### Computed elastic constant C11, elastic constant C12 and lattice parameter a for crystals with the fluorite structure

The table below lists the elastic constant C11, elastic constant C12 and lattice parameter a of 14 crystals with the fluorite structure, calculated with MACE-MPA-0 in MACE.

```
crystal	C11 (GPa)	C12 (GPa)	a (Å)
SrI2	52.44	10.49	8.050
SrBr2	58.04	12.81	7.441
SrCl2	71.71	19.82	7.029
BaF2	85.81	40.86	6.302
RuSi2	121.91	171.82	5.681
HgF2	139.24	72.39	5.671
CoCu2	94.54	84.82	5.598
CdF2	149.86	55.99	5.493
NiSi2	219.63	135.79	5.447
CoSi2	240.92	169.94	5.379
TbH2	142.31	71.32	5.229
SnO2	534.60	68.10	5.097
NbH2	301.72	195.69	4.553
VH2	301.94	146.07	4.212
```

- The table shows a tendency for the lattice parameter a to be smaller in crystals whose elastic constant C11 is higher.
- One counterexample is NiSi2, whose elastic constant C11 of 219.63 GPa is higher than that of TbH2 (142.31 GPa). Its lattice parameter a of 5.447 Å is nevertheless larger than the 5.229 Å found for TbH2.
- The highest elastic constant C11 in the table belongs to SnO2 (534.60 GPa), the lowest to SrI2 (52.44 GPa).
- The elastic constant C11 falls steadily along the series SrCl2 71.71 GPa, SrBr2 58.04 GPa, SrI2 52.44 GPa, in which one element descends its group of the periodic table.